For 10 crystals that contain indium, we calculated the effective electron mass, density and mean nearest-neighbour distance with GAM in VASP, and the results are collected below.

```
crystal      structure  electron mass (mₑ)  density (g/cm³)  mean nearest-neighbour distance (Å)
GaIn6P7             R3               0.085             4.55                                 2.51
InGaZnO4           R3m               0.189             5.99                                 2.03
AlIn4P5          I-4m2               0.117             4.26                                 2.52
Na2InH4BrO4     P4/nmm               0.428             2.95                                 1.44
Y3Sc2InN6        P-3m1               0.333             5.65                                 2.37
Sc2Al3InN6       P-3m1               0.463             4.97                                 2.14
Na2InH4O4F      P4/nmm               0.539             2.62                                 1.37
Sc2Ga3InN6       P-3m1               0.360             6.19                                 2.21
Na2InH4IO4      P4/nmm               0.395             3.18                                 1.46
Na2InH4ClO4     P4/nmm               0.479             2.63                                 1.42
```

The effective electron mass is largest for Na2InH4O4F and smallest for GaIn6P7, at 0.539 mₑ and 0.085 mₑ respectively. There is a general tendency here: where the effective electron mass is larger, the mean nearest-neighbour distance is usually smaller. This does not hold for Sc2Al3InN6 and Na2InH4IO4. The effective electron mass of Sc2Al3InN6 is larger (0.463 mₑ against 0.395 mₑ), but its mean nearest-neighbour distance of 2.14 Å is larger than the 1.46 Å of Na2InH4IO4. The same happens with Sc2Ga3InN6 and InGaZnO4: Sc2Ga3InN6 has the larger effective electron mass (0.360 mₑ vs 0.189 mₑ), while its mean nearest-neighbour distance (2.21 Å) is larger than that of InGaZnO4 (2.03 Å). The effective electron mass decreases step by step along Na2InH4ClO4 0.479 mₑ, Na2InH4BrO4 0.428 mₑ, Na2InH4IO4 0.395 mₑ, in which one element is replaced by the one below it in the same group. The 4 crystals that contain sodium have a mean effective electron mass of 0.460 mₑ, compared with 0.258 mₑ for the rest.